### Calculated minimum direct gap and mean nearest-neighbour distance of crystals that contain sulfur

VASP was used with HSE06+D3 to calculate the minimum direct gap and mean nearest-neighbour distance of 14 crystals that contain sulfur. The table gives the results. Unlike the other columns, the mean atomic mass is fixed by the formula. It was not calculated.

| crystal | structure | minimum direct gap (eV) | mean atomic mass (u) | mean nearest-neighbour distance (Å) |
|---|---|---|---|---|
| H6C8S | P2_1 | 3.558 | 8.95 | 1.199 |
| H2C8SNF3 | P-1 | 3.166 | 13.41 | 1.297 |
| H2C9S2N2Cl2 | P-1 | 2.132 | 16.07 | 1.365 |
| SF6 | Im-3m | 9.321 | 20.86 | 1.563 |
| SO2 | Aea2 | 5.178 | 21.35 | 1.423 |
| MoS2 | P6_3/mmc | 2.195 | 53.36 | 2.381 |
| GaInS3 | Cmc2_1 | 3.073 | 56.14 | 2.325 |
| SbS2 | C2/m | 1.485 | 61.96 | 2.312 |
| WMoS4 | Cm | 2.223 | 68.01 | 2.384 |
| Sn4TeS7 | P3m1 | 1.596 | 68.91 | 2.589 |
| InS | P6_3/mmc | 1.776 | 73.44 | 2.515 |
| InS | R-3m | 1.726 | 73.44 | 2.517 |
| ZrHf4S10 | C2/m | 1.930 | 75.05 | 2.533 |
| W2TeSe2S | P3m1 | 1.291 | 114.21 | 2.510 |

Crystals with a larger minimum direct gap mostly have a lower mean atomic mass. Check ZrHf4S10 and SbS2 for yourself. ZrHf4S10 has the larger minimum direct gap (1.930 eV, against 1.485 eV for SbS2), yet its mean atomic mass (75.05 u) is higher than that of SbS2 (61.96 u). The minimum direct gap is largest for SF6 and smallest for W2TeSe2S. The values are 9.321 eV and 1.291 eV.